Results for crystals that contain ruthenium: mean nearest-neighbour distance, density and Drude plasma energy

Listed are 10 crystals that contain ruthenium with their mean nearest-neighbour distance, density and Drude plasma energy, as calculated by PBE in VASP.

```
crystal	structure	mean nearest-neighbour distance (Å)	density (g/cm³)	Drude plasma energy (eV)
RuRe	WC type	2.7002	16.7	7.4
Ti2AlRu	P4/mmm	2.6895	6.1	3.5
Ru2Re	Cmcm	2.6753	15.2	6.4
IrRu	P-6m2	2.6750	17.2	7.6
RhRu2	C2/c	2.6619	12.2	6.1
TiAl2Ru3	P-3m1	2.6020	8.1	4.4
NiCu2Ru	R3m	2.5457	9.6	5.5
Al3NiRu2	P-3m1	2.5414	7.3	4.9
NiCu3Ru	I4mm	2.5322	9.6	5.0
Al3Ni2Ru	P-3m1	2.5262	6.6	5.0
```

The highest Drude plasma energy in the table is found for IrRu (7.6 eV), the lowest for Ti2AlRu (3.5 eV). On the whole, the density is higher where the Drude plasma energy is higher, although the tendency is not strict. The tendency does not hold for Al3Ni2Ru compared with TiAl2Ru3. With Drude plasma energy values of 5.0 eV and 4.4 eV, their densities are 6.6 g/cm³ and 8.1 g/cm³, so the density of Al3Ni2Ru is lower. A mean Drude plasma energy of 4.5 eV is obtained for the 4 crystals that contain aluminium, compared with 6.3 eV for the rest.